For 11 point defects in crystals that contain zirconium, the following table gives the gap between filled and empty levels, distance to the site's neighbours and change in volume per atom. These values come from calculations with r2SCAN, carried out in the unnamed code.

| crystal | crystal structure | defect | gap between filled and empty levels (eV) | mean distance to neighbours (Å) | change in volume (%) |
|---|---|---|---|---|---|
| ZrHf2TiO8 | I-4 | Bi-doped, cell of 24 atoms | 0.0 | 2.3188 | 3.54 |
| ZrTi2Pb3O9 | Cmm2 | Sb-doped, cell of 30 atoms | 0.2 | 1.9432 | 2.95 |
| ZrSO | P4/nmm | Lu-doped, cell of 24 atoms | 0.0 | 2.2607 | 1.18 |
| ZrSiS | P4/nmm | 12.5% Ga | 0.0 | 2.6863 | 0.50 |
| Zr3Ni3Sb4 | I-43d | Co-doped, cell of 40 atoms | 0.0 | 2.6306 | 0.05 |
| Ba2ZrTiO6 | Fm-3m | Hf-doped, cell of 40 atoms | 2.8 | 2.0959 | -0.24 |
| ZrHfTi2O8 | Cmm2 | 12.5% V | 0.9 | 1.9567 | -0.31 |
| ZrHf3O8 | Amm2 | Nb-doped, cell of 24 atoms | 0.4 | 2.0050 | -0.53 |
| Zr3Hf3N4O6 | Cm | 11.1% V | 1.0 | 2.0634 | -1.14 |
| Ba4Zr3O10 | I4/mmm | Ca-doped, cell of 34 atoms | 3.7 | 2.7715 | -1.62 |
| ScZrAgS4 | Imma | O-doped, cell of 28 atoms | 0.9 | 2.2984 | -2.29 |

On the whole, the gap between filled and empty levels and the change in volume per atom move in opposite directions: where the gap between filled and empty levels is larger, the change in volume per atom is mostly smaller, with some exceptions. Sb-doped ZrTi2Pb3O9 and Co-doped Zr3Ni3Sb4 run against this tendency. Sb-doped ZrTi2Pb3O9 has the larger gap between filled and empty levels (0.2 eV against 0.0 eV), while its change in volume per atom of 2.95 % is larger than the 0.05 % of Co-doped Zr3Ni3Sb4.